Calculated maximum atomic spin moment and defect formation energy for hydrogen interstitials

Calculations with LDA in Quantum ESPRESSO gave the maximum atomic spin moment and defect formation energy of 6 hydrogen interstitials, which are collected in the table.

| crystal | crystal structure | defect | max. spin moment of an atom (μB) | defect formation energy (eV) |
|---|---|---|---|---|
| ZnS | zinc blende | H interstitial, cell of 33 atoms | 0.11 | 2.3 |
| FeNi3 | Cu3Au type | H interstitial, cell of 33 atoms | 2.76 | −0.2 |
| Si2CO6 | C2 | H interstitial, cell of 37 atoms | 0.25 | 2.1 |
| Ni | fcc | H interstitial, cell of 28 atoms | 0.61 | −0.2 |
| Li6FeNiN4 | I222 | H interstitial, cell of 25 atoms | 1.89 | 0.4 |
| GaAlN2 | P3m1 | H interstitial, cell of 37 atoms | 0.07 | 3.1 |

A larger maximum atomic spin moment mostly goes together with a lower defect formation energy in this table. Compared with the H interstitial in Ni, the H interstitial in Li6FeNiN4 has a larger maximum atomic spin moment, 1.89 μB against 0.61 μB. Its defect formation energy, however, is higher: 0.4 eV against −0.2 eV. Among these crystals the maximum atomic spin moment is largest for the H interstitial in FeNi3 (2.76 μB) and smallest for the H interstitial in GaAlN2 (0.07 μB). Averaged over the 3 crystals that contain nickel, the maximum atomic spin moment is 1.75 μB, against 0.14 μB for the remaining crystals. All defects are taken as neutral. Their energies are given for exchange of atoms with the pure elements.